This table lists the minimum direct gap and effective hole mass of 8 crystals that contain tin, calculated with TPSS in VASP. All geometries were relaxed with r2SCAN first, and the values here were calculated on those. Unlike the other columns, the mean atomic mass is simply worked out from each formula.

| crystal | structure | minimum direct gap (eV) | hole mass (mₑ) | mean atomic mass (u) |
|---|---|---|---|---|
| GeSn2Te2Se | P3m1 | 0.44 | 0.30 | 107 |
| Cd2SnPb2S5 | R3m | 0.60 | 0.35 | 92 |
| SnC | P6_3mc | 0.69 | 0.18 | 65 |
| MgAg2SnS4 | I-42m | 0.74 | 0.41 | 61 |
| GeSn3O8 | Immm | 1.18 | 1.37 | 46 |
| TiSnO3 | I4/m | 1.29 | 0.75 | 43 |
| ZnSn3S4 | P3m1 | 1.42 | 0.47 | 69 |
| Sn4Se7S | C2 | 1.54 | 0.52 | 88 |

The effective hole mass ranges from 0.18 mₑ for SnC up to 1.37 mₑ for GeSn3O8. Crystals with a larger effective hole mass tend to have a larger minimum direct gap as well. GeSn3O8 doesn't follow this tendency: its effective hole mass is larger than that of ZnSn3S4 (1.37 mₑ against 0.47 mₑ), yet its minimum direct gap is smaller (1.18 eV against 1.42 eV).